Each of the 7 crystals that contain nitrogen in the table has been treated with r2SCAN in the unnamed code, and the maximum zone-centre phonon frequency without LO shift, electronic permittivity and band gap given there are the results of these calculations.

| crystal | structure | max. phonon at Γ, no LO shift (cm⁻¹) | electronic relative permittivity | band gap (eV) |
|---|---|---|---|---|
| Si3N4 | Fd-3m | 980.98 | 4.9 | 4.030 |
| ScAl2N3 | P6_3mc | 840.26 | 5.1 | 3.600 |
| TiGeN2O | Cc | 893.72 | 4.6 | 2.968 |
| YAl2N3 | P3m1 | 795.10 | 5.5 | 2.652 |
| Ga4CN2O | I-42m | 781.46 | 5.8 | 1.985 |
| AlInBN3 | P3m1 | 1111.88 | 5.7 | 1.430 |
| YSc4InN6 | Cm | 653.96 | 8.8 | 1.048 |

Broadly speaking, band gap and electronic permittivity move in opposite directions: the crystals whose band gap is larger mostly show a lower electronic permittivity. The tendency is not without exceptions. Thus Si3N4 has a larger band gap than TiGeN2O (4.030 eV against 2.968 eV), yet its electronic permittivity is higher: 4.9 compared with 4.6. The band gap ranges from 1.048 eV for YSc4InN6 to 4.030 eV for Si3N4. These results do not settle whether every crystal in the list can be made, and some of them have been described only on paper.